For 12 crystals that contain tellurium, the density, band gap and mean nearest-neighbour distance were calculated with r2SCAN+D3(BJ) using the unnamed code, and the results are given below. The mean atomic mass in the table is not a calculated result but follows directly from the formula.

```json
[
  {"crystal": "BaTe", "structure": "rock salt", "density (g/cm³)": 5.1, "band gap (eV)": 1.97, "mean atomic mass (u)": 132, "mean nearest-neighbour distance (Å)": 3.51},
  {"crystal": "Ga5SbTe7Se2", "structure": "P3m1", "density (g/cm³)": 6.3, "band gap (eV)": 0.00, "mean atomic mass (u)": 101, "mean nearest-neighbour distance (Å)": 2.75},
  {"crystal": "SrTe", "structure": "rock salt", "density (g/cm³)": 4.8, "band gap (eV)": 2.12, "mean atomic mass (u)": 108, "mean nearest-neighbour distance (Å)": 3.33},
  {"crystal": "BaSnTeO2", "structure": "P4/mmm", "density (g/cm³)": 6.3, "band gap (eV)": 0.00, "mean atomic mass (u)": 83, "mean nearest-neighbour distance (Å)": 2.51},
  {"crystal": "ZnHg4Te4Se", "structure": "R3m", "density (g/cm³)": 7.5, "band gap (eV)": 0.00, "mean atomic mass (u)": 146, "mean nearest-neighbour distance (Å)": 2.72},
  {"crystal": "Hg5Te2Se2S", "structure": "R3m", "density (g/cm³)": 7.9, "band gap (eV)": 0.00, "mean atomic mass (u)": 145, "mean nearest-neighbour distance (Å)": 2.68},
  {"crystal": "NbW3Te4S4", "structure": "Pm", "density (g/cm³)": 7.9, "band gap (eV)": 0.00, "mean atomic mass (u)": 107, "mean nearest-neighbour distance (Å)": 2.54},
  {"crystal": "ZnCd3Te4", "structure": "P-43m", "density (g/cm³)": 5.8, "band gap (eV)": 1.33, "mean atomic mass (u)": 114, "mean nearest-neighbour distance (Å)": 2.72},
  {"crystal": "Te2C", "structure": "Pbcn", "density (g/cm³)": 4.2, "band gap (eV)": 0.99, "mean atomic mass (u)": 89, "mean nearest-neighbour distance (Å)": 1.90},
  {"crystal": "Pt3Te4Se2", "structure": "Cm", "density (g/cm³)": 9.9, "band gap (eV)": 0.00, "mean atomic mass (u)": 139, "mean nearest-neighbour distance (Å)": 2.62},
  {"crystal": "Sb2Te", "structure": "P-3m1", "density (g/cm³)": 6.5, "band gap (eV)": 0.00, "mean atomic mass (u)": 124, "mean nearest-neighbour distance (Å)": 2.98},
  {"crystal": "MgZnHgTe3", "structure": "Imm2", "density (g/cm³)": 5.8, "band gap (eV)": 1.18, "mean atomic mass (u)": 112, "mean nearest-neighbour distance (Å)": 2.72}
]
```

The density of Pt3Te4Se2, 9.9 g/cm³, is the highest value in the table, and that of Te2C, 4.2 g/cm³, is the lowest. The density and the band gap tend to move in opposite directions: a higher density usually goes with a smaller band gap. BaTe goes against this tendency: its density is higher than that of Te2C (5.1 g/cm³ against 4.2 g/cm³), yet its band gap is larger (1.97 eV against 0.99 eV).